For 10 crystals of three elements, the table shows mean nearest-neighbour distance, minimum direct gap and density. These are results of PBE calculations run in CP2K.

```
crystal            mean nearest-neighbour distance (Å)  minimum direct gap (eV)  density (g/cm³)
SiSnC (P3m1)                                    2.1280                      0.2              4.9
LaTaO4 (I-4m2)                                  2.0413                      3.0              6.5
Pb4Se3S (P4/mmm)                                3.0570                      0.4              7.8
Ti5SiN8 (R-3m)                                  1.9565                      0.6              4.2
Na3IO (Pm-3m)                                   2.5767                      1.9              3.3
YGa3O6 (R3)                                     1.9920                      2.8              5.9
Al4Bi2O9 (Pbam)                                 1.8761                      2.5              6.0
Sr2Cl2O (Cmmm)                                  2.7293                      3.8              3.5
TaNbN2 (Cm)                                     2.2140                      0.7             11.4
ScGaN2 (I4_1/amd)                               2.0913                      1.6              5.5
```

TaNbN2 has the highest density in the table, at 11.4 g/cm³, and Na3IO the lowest, at 3.3 g/cm³. No clear pattern links the density to the minimum direct gap among these crystals.